Crystals with the antifluorite structure: calculated volume per atom and Fermi velocity

Using rSCAN calculations run in GPAW, the volume per atom and Fermi velocity were determined for 8 crystals with the antifluorite structure. The results are shown below. Of the quantities in the table, the mean atomic mass is the one that follows from the formula rather than from a calculation.

```
crystal  mean atomic mass (u)  volume per atom (Å³)  mean Fermi velocity (×10⁵ m/s)
Al2Cu                   39.17                 15.70                            11.9
Zn2Pt                  108.61                 17.07                            11.0
Al2Au                   83.64                 18.16                            11.3
Ga2Au                  112.14                 18.98                            11.7
Mg2Pt                   81.23                 20.21                            10.2
In2Rh                  110.85                 21.06                             8.9
In2Pt                  141.57                 21.83                            12.0
In2Au                  142.20                 23.73                            12.0
```

Of the crystals listed, In2Au has the largest volume per atom (23.73 Å³), while the smallest volume per atom belongs to Al2Cu (15.70 Å³). In these crystals, a higher mean atomic mass generally goes along with a larger volume per atom. Comparing Zn2Pt with Mg2Pt shows a departure from the tendency: Zn2Pt has the higher mean atomic mass (108.61 u versus 81.23 u) but the smaller volume per atom (17.07 Å³ versus 20.21 Å³). Separating the table into the 3 crystals that contain indium and the rest gives mean values of the volume per atom of 22.21 Å³ and 18.02 Å³ respectively. For Al2Au 18.16 Å³, Ga2Au 18.98 Å³, In2Au 23.73 Å³, each step down the group of the varying element raises the volume per atom.